For 10 films with (110) faces that contain arsenic, the ionisation energy, mean nearest-neighbour distance and band gap were calculated with PBEsol, using VASP, and are collected in the table below.

<table>
<tr><th>crystal</th><th>crystal structure</th><th>film</th><th>ionisation energy (eV)</th><th>mean nearest-neighbour distance (Å)</th><th>band gap (eV)</th></tr>
<tr><td>Si4AsN3O2(110)</td><td>–</td><td>9 Å, As at the surface</td><td>5.51</td><td>1.73</td><td>0.87</td></tr>
<tr><td>Cd2As2O7(110)</td><td>C2/m</td><td>16.4 Å</td><td>7.26</td><td>1.80</td><td>1.84</td></tr>
<tr><td>Cd2As2SeO6(110)</td><td>–</td><td>11 Å, Se at the surface</td><td>6.35</td><td>1.85</td><td>1.62</td></tr>
<tr><td>Ga3AsP2(110)</td><td>Cmc2_1</td><td>7.6 Å</td><td>5.39</td><td>2.33</td><td>1.59</td></tr>
<tr><td>MgSiAs2(110)</td><td>I-42d</td><td>10.5 Å</td><td>5.21</td><td>2.39</td><td>0.90</td></tr>
<tr><td>MgGeAs2(110)</td><td>I-42d</td><td>4.2 Å</td><td>5.40</td><td>2.39</td><td>1.09</td></tr>
<tr><td>AlAs(110)</td><td>zinc blende</td><td>6.1 Å</td><td>5.38</td><td>2.45</td><td>0.22</td></tr>
<tr><td>InAs(110)</td><td>zinc blende</td><td>4.4 Å</td><td>5.11</td><td>2.59</td><td>1.51</td></tr>
<tr><td>In2SbAs(110)</td><td>–</td><td>9 Å, As at the surface</td><td>4.72</td><td>2.70</td><td>0.63</td></tr>
<tr><td>In5Sb3As2(110)</td><td>–</td><td>12 Å, As at the surface</td><td>4.64</td><td>2.73</td><td>0.44</td></tr>
</table>

There is a general trend in the table. When the ionisation energy is higher, the band gap is in most cases larger as well. Compare Si4AsN3O2(110) with InAs(110): the ionisation energy is higher for Si4AsN3O2(110) (5.51 eV) than for InAs(110) (5.11 eV), while the band gap of Si4AsN3O2(110) (0.87 eV) is smaller than that of InAs(110) (1.51 eV). This is an exception to the tendency. If we take only the 3 crystals that contain oxygen, the mean band gap is 1.44 eV. The crystals outside this group give a mean of 0.91 eV. Compare Ga3AsP2(110) and AlAs(110). With an ionisation energy of 5.39 eV and 5.38 eV, they are almost alike in this respect, yet the band gap is 1.59 eV for Ga3AsP2(110) and 0.22 eV for AlAs(110).